Below are 7 crystals of space group P4/mmm. For each one, VASP 6.6.1 calculations at the PBE level give the elastic constant C33, transverse speed of sound and mean nearest-neighbour distance shown.

```
crystal    C33 (GPa)  transverse speed of sound (km/s)  mean nearest-neighbour distance (Å)
Al3NiAg2      108.94                             2.119                                2.662
Sn2TeS        117.02                             2.191                                3.082
Lu2PN         254.84                             3.098                                2.592
SrZr2SnO6     303.69                             3.769                                2.257
YSc2AlN4      362.01                             5.408                                2.104
KNaTa2O6      428.86                             4.124                                2.161
TiWC2         749.33                             4.591                                2.162
```

Sort the table by transverse speed of sound, and the elastic constant C33 mostly increases along with it. The tendency breaks for YSc2AlN4 and KNaTa2O6. With 5.408 km/s against 4.124 km/s, the transverse speed of sound of YSc2AlN4 is higher, yet its elastic constant C33 (362.01 GPa) is lower than that of KNaTa2O6 (428.86 GPa). Of all entries, TiWC2 shows the highest elastic constant C33 (749.33 GPa) and Al3NiAg2 the lowest (108.94 GPa).